**Calculated minimum direct gaps for crystals that contain lead**

The minimum direct gaps of 11 crystals that contain lead were calculated with PBEsol+U in VASP 6.6.1 and are gathered in the table that follows. Before these calculations, each structure was relaxed with PBE. Unlike the other columns, the mean atomic mass comes from the formula alone and not from the calculations.

```
crystal        structure  mean atomic mass (u)  minimum direct gap (eV)
Hg3WPb3Sb2O14       P321                 81.51                      1.7
HfTiPb2O6           Pmm2                 73.68                      2.8
HfTiPb2O6         P4/mmm                 73.68                      2.0
BaSn2PbO6           Amm2                 67.79                      1.3
TiSnPb2O6           Pmm2                 67.70                      1.8
TiSnPb2O6         P4/mmm                 67.70                      2.1
Zn3WPb3Sb2O14       P321                 63.87                      2.4
ZrTi2Pb3O9          P4mm                 63.50                      2.8
BaZr2PbO6           Amm2                 62.30                      3.7
BaTi2PbO6           P4mm                 53.63                      2.9
BaTi2PbO6           Amm2                 53.63                      3.0
```

No crystal here exceeds BaZr2PbO6 in minimum direct gap, and none falls below BaSn2PbO6, whose value of 1.3 eV compares with 3.7 eV for BaZr2PbO6. Sorting the table by minimum direct gap shows the mean atomic mass changing in the opposite direction in most cases, if not in all.

Not every pair follows it, however. For HfTiPb2O6 (Pmm2) the minimum direct gap is 2.8 eV and for TiSnPb2O6 (Pmm2) it is 1.8 eV, so HfTiPb2O6 (Pmm2) has the larger minimum direct gap, but its mean atomic mass of 73.68 u is higher than the 67.70 u found for TiSnPb2O6 (Pmm2). Taking only the 3 crystals that contain tin, the minimum direct gap averages 1.7 eV, whereas the others average 2.7 eV. Whether every one of these crystals can be synthesised is not something these calculations reveal, and some are known only as hypothetical structures.